**Band gaps for crystals of space group P-43m**

Calculated values of band gaps for 15 crystals of space group P-43m follow. Method: rSCAN. Program: GPAW 26.7.0. Geometries come from an earlier relaxation with PBE. The mean atomic mass requires no calculation beyond the formula.

| crystal | mean atomic mass (u) | band gap (eV) |
|---|---|---|
| B4SbN3 | 25.9 | 0.0 |
| Si7C | 26.1 | 0.0 |
| B4SbP3 | 32.2 | 1.1 |
| Al4AsP3 | 34.5 | 1.6 |
| Si7Sn | 39.4 | 0.4 |
| K4SnS4 | 44.8 | 2.2 |
| B4SbAs3 | 48.7 | 1.2 |
| BaNaGa3P4 | 54.8 | 0.0 |
| Li4ZnCd3As4 | 60.8 | 0.5 |
| Hf3GeO8 | 61.3 | 4.8 |
| TaCu3S4 | 62.5 | 2.1 |
| Hf3SnO8 | 65.2 | 4.5 |
| Rb4SnS4 | 65.4 | 2.3 |
| TaCu3Se4 | 85.9 | 1.8 |
| Cs4SnS4 | 86.5 | 2.6 |

Where the mean atomic mass is higher, the band gap is usually larger too. BaNaGa3P4 runs against this: its mean atomic mass is higher than that of B4SbP3 (54.8 u against 32.2 u), yet its band gap is smaller (0.0 eV against 1.1 eV). Along K4SnS4 2.2 eV, Rb4SnS4 2.3 eV, Cs4SnS4 2.6 eV, one element moves down its group and the band gap grows each time.